Point defects in crystals that contain nickel: distance to the site's neighbours and change in volume per atom

EAM calculations in LAMMPS supplied the distance to the site's neighbours and change in volume per atom of the 8 point defects in crystals that contain nickel in the following table.

```
crystal	crystal structure	defect	mean distance to neighbours (Å)	change in volume (%)
CoNi2	I4/mmm	Fe-doped, cell of 27 atoms	2.495	0.1
Ni	hcp	4.17% Cu	2.502	0.7
FeNi3	Cmmm	8.33% Cu	2.516	0.7
FeNi	P4/mmm	12.5% Cu	2.539	0.8
Fe2Co3Ni3	P-4m2	8.33% Al	2.565	1.2
AlNi	R-3m	12.5% Co	2.595	1.4
NiPd	R-3m	25% Co	2.653	0.0
NiAgAuPd	Cm	16.7% Cu	2.744	-0.6
```

No crystal in the table exceeds AlNi with 12.5% Co in change in volume per atom (1.4 %), and none falls below NiAgAuPd with 16.7% Cu (-0.6 %). Whether the change in volume per atom is high or low tells little about the distance to the site's neighbours of these crystals. For the 3 crystals that contain iron, the mean change in volume per atom comes to 0.9 %. The remaining crystals average 0.3 %.